### A table of density of states near the Fermi level and net spin moment per atom for films with (111) faces

This table shows the density of states near the Fermi level and net spin moment per atom of 12 films with (111) faces. None of the values is measured: all were calculated in VASP 6.6.1 with PBEsol. The crystal structures were relaxed beforehand with PBE, a different method from the one used for these values.

| crystal | crystal structure | film | DOS within 0.2 eV of the Fermi level (states/eV per atom) | net moment per atom (μB) |
|---|---|---|---|---|
| Ni6PtGe(111) | – | 8 Å, Ge at the surface | 1.585 | 0.3 |
| MnPt3(111) | Cu3Au type | 11.3 Å | 0.925 | 1.1 |
| Fe(111) | bcc | 7.4 Å | 1.090 | 2.6 |
| Fe3Pt(111) | Cu3Au type | 6.5 Å | 1.316 | 2.3 |
| Fe3Pd(111) | Cu3Au type | 6.5 Å | 1.348 | 2.3 |
| Co(111) | fcc | 6.1 Å | 1.328 | 1.7 |
| TiBe3B2(111) | – | 11 Å, Ti at the surface | 0.407 | 0.1 |
| VPt3(111) | Cu3Au type | 13.6 Å | 1.200 | 0.3 |
| MnBe3B2(111) | – | 11 Å, Mn at the surface | 0.549 | 0.5 |
| Nb2Co3Ir3(111) | – | 9 Å, Co at the surface | 1.130 | 0.4 |
| Zr2Ir3Ru3(111) | – | 9 Å, Ru at the surface | 1.225 | 0.0 |
| Ta9Fe2(111) | – | 10 Å, Fe at the surface | 1.447 | 0.2 |

For these crystals the density of states near the Fermi level does not follow the net spin moment per atom in any clear way. The 4 crystals that contain iron have a mean net spin moment per atom of 1.8 μB, while the others average 0.6 μB. Among the crystals in the table, Fe(111) has the largest net spin moment per atom (2.6 μB), and Zr2Ir3Ru3(111) has the smallest net spin moment per atom (0.0 μB).